Crystals that contain silicon: mean nearest-neighbour distance, transverse speed of sound and shear modulus

Here are 7 crystals that contain silicon with their mean nearest-neighbour distance, transverse speed of sound and shear modulus, all calculated with MACE-MPA-0 in MACE 0.3.16.

| crystal | structure | mean nearest-neighbour distance (Å) | transverse speed of sound (km/s) | shear modulus (GPa) |
|---|---|---|---|---|
| ScSiO | R-3m | 2.20 | 3.72 | 46 |
| SnSiO4 | Pnc2 | 1.79 | 3.13 | 56 |
| V2SiS2N2 | P-6m2 | 2.07 | 3.87 | 67 |
| SiGeS4 | P2_1 | 2.17 | 2.36 | 14 |
| Si7GeSnC7 | R3m | 1.96 | 4.56 | 83 |
| Ru8Si7Ge | Cm | 2.46 | 3.74 | 112 |
| ZnCd3Si2Ge2O12 | P1 | 1.91 | 3.94 | 103 |

I see a tendency for the shear modulus to be higher in crystals whose transverse speed of sound is higher. Compare Si7GeSnC7 with Ru8Si7Ge. The transverse speed of sound is 4.56 km/s for Si7GeSnC7 and 3.74 km/s for Ru8Si7Ge. The shear modulus is 83 GPa and 112 GPa. So Si7GeSnC7 has the higher transverse speed of sound and yet the lower shear modulus.